Calculated density, formation energy and maximum zone-centre phonon frequency without LO shift of crystals that contain sulfur

We compute the density, formation energy and maximum zone-centre phonon frequency without LO shift of 10 crystals that contain sulfur with PET-OMat-S+D3(BJ), using UPET, and collect the results in the table below.

| crystal | density (g/cm³) | formation energy (eV/atom) | max. phonon at Γ, no LO shift (cm⁻¹) |
|---|---|---|---|
| Sb4Te5S (Pm) | 6.29 | -0.15 | 217.9 |
| HgPbS2 (P3m1) | 6.79 | -0.20 | 258.4 |
| Ga2Tl2Se3S (P3m1) | 6.35 | -0.33 | 264.0 |
| In8Te2Se3S3 (Cm) | 5.25 | -0.46 | 271.8 |
| Bi2S3 (R-3m) | 6.68 | -0.47 | 261.6 |
| Sn3Se2S4 (Cm) | 4.98 | -0.48 | 317.9 |
| Al4Se3S (R3m) | 3.30 | -0.71 | 461.7 |
| ZrAg2WS4 (P3m1) | 6.95 | -0.71 | 411.9 |
| WSeS (P6_3mc) | 8.72 | -0.75 | 419.2 |
| ZrSnSe2S2 (P3m1) | 5.03 | -0.97 | 325.8 |

The formation energy and the maximum zone-centre phonon frequency without LO shift run in opposite directions: where the formation energy is higher, the maximum zone-centre phonon frequency without LO shift is usually lower. Compared with ZrSnSe2S2, Al4Se3S has a higher formation energy (-0.71 eV/atom against -0.97 eV/atom), yet a higher maximum zone-centre phonon frequency without LO shift (461.7 cm⁻¹ against 325.8 cm⁻¹), contrary to the trend. The table spans maximum zone-centre phonon frequency without LO shift values between 217.9 cm⁻¹, for Sb4Te5S, and 461.7 cm⁻¹, for Al4Se3S.